## Elastic constant C12, elastic constant C33 and transverse speed of sound of crystals that contain chromium from calculation

For 11 crystals that contain chromium I calculated the elastic constant C12, elastic constant C33 and transverse speed of sound with PET-OMat-S, running the calculations in UPET 0.3.1. The results are in the table that follows.

```
crystal            C12 (GPa)  C33 (GPa)  transverse speed of sound (km/s)
CrCdTe2 (R3m)          33.24         50                             1.247
Ta2CrMoP4 (P3m1)      111.31        428                             3.649
CrCo3 (R-3m)          114.68        379                             3.269
CrH2 (fluorite)       137.73        211                             2.301
TiV3Cr8 (P-4m2)       145.49        277                             3.163
Cr2WMoN4 (P3m1)       149.39        700                             4.370
Ta4CrC5 (R-3m)        165.40        428                             3.666
Ta4Cr3WN8 (P-6m2)     170.13        663                             3.666
CrCoSi (P6_3/mmc)     181.04        301                             3.235
HfNbCrN3 (P3m1)       185.63        300                             3.377
Ta3Cr3N4 (P4mm)       249.26        464                             3.452
```

A higher elastic constant C33 usually goes with a higher transverse speed of sound here. Compare Ta3Cr3N4 with Ta4CrC5. Although Ta3Cr3N4 has the higher elastic constant C33, 464 GPa against 428 GPa, its transverse speed of sound of 3.452 km/s is lower than that of Ta4CrC5, 3.666 km/s. The mean transverse speed of sound is 3.716 km/s for the 4 crystals that contain nitrogen and 2.933 km/s for all other crystals here.